# The longitudinal speed of sound, entropy at 298 K, heat capacity at 300 K and density of states near the Fermi level of crystals of space group Pm-3m

This table covers 10 crystals of space group Pm-3m. For each, the longitudinal speed of sound, entropy at 298 K, heat capacity at 300 K and density of states near the Fermi level were computed with PBEsol. VASP 6.6.1 was used.

| crystal | longitudinal speed of sound (km/s) | entropy at 298 K (J/(K·mol of atoms)) | isobaric heat capacity at 300 K (J/(K·mol of atoms)) | DOS within 0.2 eV of the Fermi level (states/eV per atom) |
|---|---|---|---|---|
| Sc3ZrN4 | 9.504 | 15.20 | 19.1 | 0.141 |
| ScRh3B | 6.375 | 27.58 | 21.9 | 0.627 |
| TaO | 6.295 | 23.02 | 20.4 | 0.299 |
| Lu3TlC | 4.114 | 38.88 | 23.2 | 0.116 |
| Ti3InC | 6.943 | 24.39 | 21.5 | 0.675 |
| Sc3SnC | 6.798 | 25.69 | 22.0 | 0.486 |
| Hf4CN3 | 6.214 | 20.92 | 19.7 | 0.254 |
| Hf3TiN4 | 6.609 | 20.65 | 19.9 | 0.372 |
| Ti3InN4 | 8.365 | 19.55 | 20.3 | 0.465 |
| ZnNi3C | 6.160 | 30.22 | 21.8 | 0.817 |

In most cases, a higher longitudinal speed of sound goes with a lower entropy at 298 K. Exceptions may occur. Against this tendency, the entropy at 298 K of Sc3SnC (25.69 J/(K·mol of atoms)) is higher than that of Hf4CN3 (20.92 J/(K·mol of atoms)), although Sc3SnC has a higher longitudinal speed of sound (6.798 km/s against 6.214 km/s). The tendency is likewise broken by Ti3InC and Hf3TiN4. For Ti3InC, a longitudinal speed of sound of 6.943 km/s is obtained. For Hf3TiN4, 6.609 km/s is obtained. So Ti3InC has the higher longitudinal speed of sound. Its entropy at 298 K of 24.39 J/(K·mol of atoms) is still higher than that of Hf3TiN4 (20.65 J/(K·mol of atoms)).